**Calculated bulk modulus and transverse speed of sound for crystals that contain zinc**

For 10 crystals that contain zinc, the table gives the bulk modulus and transverse speed of sound as calculated with LDA in the unnamed code. We cannot tell from such calculations whether every crystal here can be made. A few of them exist only on paper.

<table>
<tr><th>crystal</th><th>bulk modulus (GPa)</th><th>transverse speed of sound (km/s)</th></tr>
<tr><td>ZnFe2Co4Si (P4/mmm)</td><td>245.7</td><td>3.4</td></tr>
<tr><td>MnZnS2 (P4/mmm)</td><td>89.4</td><td>3.2</td></tr>
<tr><td>Mn3ZnS4 (Pm-3m)</td><td>93.6</td><td>3.1</td></tr>
<tr><td>ZnIn2O4 (spinel)</td><td>164.9</td><td>3.0</td></tr>
<tr><td>ZnO (wurtzite)</td><td>161.2</td><td>2.7</td></tr>
<tr><td>Zn5CdO6 (P3m1)</td><td>150.1</td><td>2.4</td></tr>
<tr><td>Zn2HgSeS2 (Cm)</td><td>74.8</td><td>2.1</td></tr>
<tr><td>ZnTe (zinc blende)</td><td>55.5</td><td>2.1</td></tr>
<tr><td>Mg2ZnCd2HgTe6 (C2)</td><td>44.7</td><td>1.6</td></tr>
<tr><td>ZnHg2Te3 (Imm2)</td><td>49.6</td><td>1.5</td></tr>
</table>

ZnFe2Co4Si has the highest transverse speed of sound in the table, 3.4 km/s, and ZnHg2Te3 has the lowest transverse speed of sound, 1.5 km/s. The bulk modulus and the transverse speed of sound mostly go up together in this table. Compare ZnO and MnZnS2. The bulk modulus of ZnO is higher, 161.2 GPa against 89.4 GPa, but its transverse speed of sound is lower: 2.7 km/s against 3.2 km/s.